Lead-doped crystals: substitution energy, change in volume per atom and distance to the site's neighbours

The following table covers 9 lead-doped crystals. The substitution energy, change in volume per atom and distance to the site's neighbours given there were calculated in SevenNet 0.13.0 with SevenNet-l3i5+D3(BJ).

| crystal | crystal structure | defect | substitution energy (eV) | change in volume (%) | mean distance to neighbours (Å) |
|---|---|---|---|---|---|
| GaCo3SnS2 | R-3m | Pb-doped, cell of 28 atoms | 0.262 | 2.92 | 2.82 |
| AlGa2SbP2 | Imm2 | Pb-doped, −2.25% biaxial strain in the (001) plane, cell of 30 atoms | 1.275 | 1.80 | 2.76 |
| Al2Ru | Fddd | Pb-doped, cell of 48 atoms | 2.953 | 1.60 | 2.73 |
| Ag3SbS3 | R3c | Pb-doped, cell of 28 atoms | −0.215 | −0.92 | 2.73 |
| Al5As3P2 | R3m | Pb-doped, cell of 30 atoms | 1.780 | 2.47 | 2.68 |
| CaP | P-62m | Pb-doped, cell of 36 atoms | 2.002 | 2.58 | 2.53 |
| AlInO3 | R32 | Pb-doped, cell of 40 atoms | 6.046 | 3.72 | 2.30 |
| YGa2InN4 | I-4 | Pb-doped, cell of 32 atoms | 4.685 | 0.21 | 2.27 |
| GaAlN2 | R3m | Pb-doped, cell of 28 atoms | 5.449 | 4.04 | 2.21 |

There is a general tendency for the distance to the site's neighbours to be smaller where the substitution energy is higher. For Pb-doped AlGa2SbP2 and Pb-doped Ag3SbS3 the tendency is reversed. The substitution energy is 1.275 eV for Pb-doped AlGa2SbP2 and −0.215 eV for Pb-doped Ag3SbS3, while the distance to the site's neighbours is 2.76 Å and 2.73 Å, so that the distance to the site's neighbours of Pb-doped AlGa2SbP2 is larger despite its higher substitution energy. In the table, Pb-doped GaCo3SnS2 has the largest distance to the site's neighbours and Pb-doped GaAlN2 the smallest distance to the site's neighbours, with values of 2.82 Å and 2.21 Å respectively.